Calculations with PBEsol in VASP 6.6.1 yielded the mean nearest-neighbour distance, c-axis Drude plasma energy and product of resistivity and mean free path of 9 crystals of two elements, which are listed below. Unlike the other columns, the mean atomic mass is determined by the formula alone and is not a result of the calculations.

```
crystal,mean nearest-neighbour distance (Å),mean atomic mass (u),c-axis Drude plasma energy (eV),resistivity × mean free path (×10⁻¹⁶ Ω m²)
RbBi (P4/mmm),3.496,147,1.81,17.167
VSb2 (I4/mcm),2.797,98,3.57,15.038
Hf3N2 (R-3m),2.248,113,3.78,21.476
Ti2Ga (P6_3/mmc),2.619,55,4.84,10.143
TaSb2 (I4/mcm),2.886,141,4.98,13.397
NaCu2 (P6/mmm),2.550,50,4.98,11.760
LaGe2 (I4_1/amd),2.757,95,5.08,17.022
CuRh (P4/mmm),2.605,83,5.85,4.422
CoPt (P4/mmm),2.622,127,6.60,5.829
```

The highest c-axis Drude plasma energy in the table is that of CoPt, at 6.60 eV, whereas RbBi, at 1.81 eV, has the lowest. The data indicate an inverse tendency: where the c-axis Drude plasma energy is higher, the product of resistivity and mean free path is mostly smaller. An exception is LaGe2: its c-axis Drude plasma energy (5.08 eV) is higher than that of Ti2Ga (4.84 eV), yet its product of resistivity and mean free path (17.022 ×10⁻¹⁶ Ω m²) is larger than that of Ti2Ga (10.143 ×10⁻¹⁶ Ω m²).